**Table of net spin moments per atom for crystals of four elements**

The values in the table are computed ones: the net spin moments per atom of 11 crystals of four elements, from HSE06 runs in the unnamed code. Before these calculations, the structures had already been relaxed with PBEsol. The mean atomic mass is included for reference and is simply worked out from the formula of each crystal.

\begin{tabular}{lrrr}
\hline
crystal & structure & mean atomic mass (u) & net moment per atom (μB) \\
\hline
MnCdTeSe & Cm & 93 & 0.000 \\
Al2RuBiO6 & R3 & 46 & 0.100 \\
Mg14CoCuO16 & P4/mmm & 22 & 0.123 \\
Ce2BeAs2Te & P-6m2 & 94 & 0.333 \\
SrMnSO6 & P312 & 30 & 0.333 \\
Ti5In2CoN2 & I4/mmm & 56 & 0.350 \\
Pr2TiCdO6 & Fm-3m & 54 & 0.400 \\
SrCaRu2O6 & P4/nbm & 43 & 0.400 \\
Zr3Nb2Cr3N8 & Pm & 45 & 0.438 \\
La2AlFeO6 & Fm-3m & 46 & 0.500 \\
GaFe2AgTe4 & Fmm2 & 100 & 1.000 \\
\hline
\end{tabular}

GaFe2AgTe4 has the largest net spin moment per atom in the table, at 1.000 μB, and MnCdTeSe has the smallest net spin moment per atom, at 0.000 μB. The mean atomic mass does not follow the net spin moment per atom in any clear way across these crystals.